Calculations with PBEsol in VASP gave band gap, Young's modulus, elastic constant C44 and minimum optical phonon frequency for 15 crystals that contain magnesium, as tabulated below.

| crystal | band gap (eV) | Young's modulus (GPa) | C44 (GPa) | min. optical phonon at Γ (cm⁻¹) |
|---|---|---|---|---|
| LuYMgAl (F-43m) | 0.0 | 94.1 | 65 | 130.8 |
| MgCdPb2P4 (I-4) | 0.0 | 61.3 | 32 | 51.5 |
| MgPb3 (Cu3Au type) | 0.0 | 33.6 | 17 | 40.5 |
| MgHgPb2As4 (I-4) | 0.0 | 46.6 | 24 | 28.9 |
| Mg3Cd (Cu3Au type) | 0.0 | 45.3 | 23 | 117.9 |
| MgTaPt2 (P4/mmm) | 0.0 | 246.8 | 119 | 90.7 |
| LiMgRhSn (F-43m) | 0.0 | 123.0 | 75 | 148.2 |
| Mg2Sc6O (Fm-3m) | 0.0 | 106.1 | 58 | 61.0 |
| MgAgPdSn (F-43m) | 0.0 | 73.0 | 56 | 84.3 |
| MgPb3S4 (R-3m) | 0.2 | 82.0 | 47 | 41.0 |
| MgHgTe2 (P6_3mc) | 0.3 | 33.3 | 10 | 15.3 |
| MgTe2 (Pa-3) | 1.0 | 59.4 | 23 | 52.9 |
| MgZn5O6 (P31m) | 1.1 | 110.5 | 37 | 95.2 |
| MgCd3S4 (P-4m2) | 1.5 | 47.8 | 26 | 47.1 |
| MgSiN2 (P3m1) | 1.5 | 210.8 | 58 | 202.2 |

Elastic constant C44 and Young's modulus tend to rise together: where elastic constant C44 is higher, Young's modulus is usually higher. The tendency does not hold for LuYMgAl and MgZn5O6. With elastic constant C44 values of 65 GPa and 37 GPa, the Young's modulus of LuYMgAl is lower: 94.1 GPa against 110.5 GPa. Of all entries, MgTaPt2 shows the highest elastic constant C44 and MgHgTe2 the lowest: 119 GPa against 10 GPa.

PBEsol usually gives band gaps that are smaller than those measured. These calculations do not show whether all of these crystals can be made. Some exist only on paper.